Results for crystals that contain nitrogen: elastic constant C12 and longitudinal speed of sound

For 7 crystals that contain nitrogen, the elastic constant C12 and longitudinal speed of sound were calculated with MACE-MPA-0 using MACE, and the table gives the results.

| crystal | structure | C12 (GPa) | longitudinal speed of sound (km/s) |
|---|---|---|---|
| Al2In4PN5 | P3m1 | 79.8 | 5.684 |
| HfMoN2 | P-3m1 | 153.8 | 6.099 |
| ZrHf2Cr2N5 | R3m | 163.9 | 6.232 |
| Hf3Nb2MoN6 | P-3m1 | 201.2 | 5.951 |
| Hf4CN3 | Pm-3m | 159.7 | 6.285 |
| Ni4N | P-43m | 158.5 | 4.869 |
| AlB2PN2 | I-4m2 | 31.4 | 9.306 |

In this table, the elastic constant C12 and the longitudinal speed of sound show no clear relation. Split by whether they contain hafnium, the crystals differ in mean elastic constant C12: 169.7 GPa for those 4, 89.9 GPa for the others. Hf3Nb2MoN6 has the highest elastic constant C12, 201.2 GPa, while AlB2PN2 has the lowest, 31.4 GPa.